**Results for crystals of space group I4/mmm: band gaps**

Calculations with RPBE in Quantum ESPRESSO gave the band gaps of 10 crystals of space group I4/mmm. These values are collected in the table. Relaxation of the structures was done first, with PBE. The mean atomic mass is not a calculated result. It follows from the formula.

```json
[
  {"crystal": "Zr2N2O", "band gap (eV)": 1.640, "mean atomic mass (u)": 45.29},
  {"crystal": "NaAgO", "band gap (eV)": 1.360, "mean atomic mass (u)": 48.95},
  {"crystal": "KAgO", "band gap (eV)": 1.592, "mean atomic mass (u)": 54.32},
  {"crystal": "RbAgO", "band gap (eV)": 1.535, "mean atomic mass (u)": 69.78},
  {"crystal": "Hf2TiN3", "band gap (eV)": 0.000, "mean atomic mass (u)": 74.48},
  {"crystal": "Hf2RuN3", "band gap (eV)": 0.000, "mean atomic mass (u)": 83.35},
  {"crystal": "CsAgO", "band gap (eV)": 1.569, "mean atomic mass (u)": 85.59},
  {"crystal": "SnPb4Se5", "band gap (eV)": 0.210, "mean atomic mass (u)": 134.24},
  {"crystal": "Pt2Si", "band gap (eV)": 0.000, "mean atomic mass (u)": 139.41},
  {"crystal": "Ba2Bi", "band gap (eV)": 0.000, "mean atomic mass (u)": 161.21}
]
```

The band gap tends to fall as the mean atomic mass rises. It is mostly smaller where the mean atomic mass is higher. SnPb4Se5 is an exception. Its mean atomic mass is higher than that of Hf2TiN3, 134.24 u against 74.48 u. Yet its band gap is larger, 0.210 eV against 0.000 eV.